### The density of states near the Fermi level and change in volume per atom of point defects in crystals that contain titanium as calculated

Calculations with PBE in VASP supply the density of states near the Fermi level and change in volume per atom of 14 point defects in crystals that contain titanium, and the table collects the results.

```
crystal     crystal structure                      defect  DOS within 0.4 eV of the Fermi level (states/eV per atom)  change in volume (%)
Ti4AlN5                  R-3m                       20% O                                                      0.345                   1.0
TiTaSi2C4                P3m1                      25% Al                                                      0.288                   2.2
ZrTiC2                   R-3m                       25% P                                                      0.218                  10.9
Zr3TiN4                  R-3m  Sc-doped, cell of 32 atoms                                                      0.350                  −0.4
Ti3TaSi8                 Amm2                    6.25% Sb                                                      0.423                   3.5
Zr2HfTi3N6               P3m1                     16.7% O                                                      0.404                   0.5
TiSi2                    Fddd                     12.5% V                                                      0.340                  −1.4
Hf3TiCN3                 P4mm                    8.33% Nb                                                      0.323                  −0.6
TiRu                CsCl type                    6.25% Zn                                                      0.302                  −0.4
Ti                        hcp                    4.17% Mg                                                      1.252                   0.6
TiAlGa                  I-4m2  Ni-doped, cell of 24 atoms                                                      0.464                  −1.6
Ti2O                CdI2 type                       25% W                                                      0.591                   1.6
Zr2HfTi2N5               C2/m                      25% Ta                                                      0.408                  −1.4
Hf3TiN4                  R-3m   C-doped, cell of 32 atoms                                                      0.325                   0.5
```

Knowing the change in volume per atom of a crystal in this table tells us little about its density of states near the Fermi level, since the two are not related in any evident way. The density of states near the Fermi level ranges from 0.218 states/eV per atom for ZrTiC2 with 25% P up to 1.252 states/eV per atom for Ti with 4.17% Mg, so these two crystals mark the lowest and the highest density of states near the Fermi level in the table.